# Results for crystals of three elements: minimum optical phonon frequency, shear modulus, transverse speed of sound and bulk modulus

Below are 10 crystals of three elements. Their minimum optical phonon frequency, shear modulus, transverse speed of sound and bulk modulus come from PET-OMat-S calculations run in UPET.

```
crystal            min. optical phonon at Γ (cm⁻¹)  shear modulus (GPa)  transverse speed of sound (km/s)  bulk modulus (GPa)
Hg7SeS6 (Imm2)                                  20                 16.7                             1.519                47.3
Mg5SeS4 (Cm)                                    70                 18.2                             2.822                52.2
Ga7As5P2 (R3m)                                  35                 40.4                             2.909                63.5
HfVS4 (Pc)                                      81                 37.8                             2.638                88.7
Al5Cu3Ag2 (C2/m)                                59                 39.0                             2.595                95.5
Ga2InN3 (P3m1)                                  90                 83.3                             3.659               144.0
Fe4Ni3Pt (P4/mmm)                              113                 87.3                             2.903               168.7
FeAuB8 (C2/m)                                   51                104.1                             3.943               186.5
TiWN (P3m1)                                    146                111.3                             3.167               237.4
ZrTa4C5 (C2/m)                                  96                185.1                             3.833               291.4
```

Of the crystals in the table, ZrTa4C5 has the highest shear modulus, 185.1 GPa, and Hg7SeS6 the lowest, 16.7 GPa. The shear modulus and the bulk modulus tend to go together. A higher shear modulus usually comes with a higher bulk modulus. Ga7As5P2 and HfVS4 go the other way. Although the shear modulus of Ga7As5P2 is higher (40.4 GPa versus 37.8 GPa), its bulk modulus of 63.5 GPa is lower than the 88.7 GPa found for HfVS4. Averaged over the 3 crystals that contain sulfur, the shear modulus is 24.2 GPa. Over the rest it is 92.9 GPa.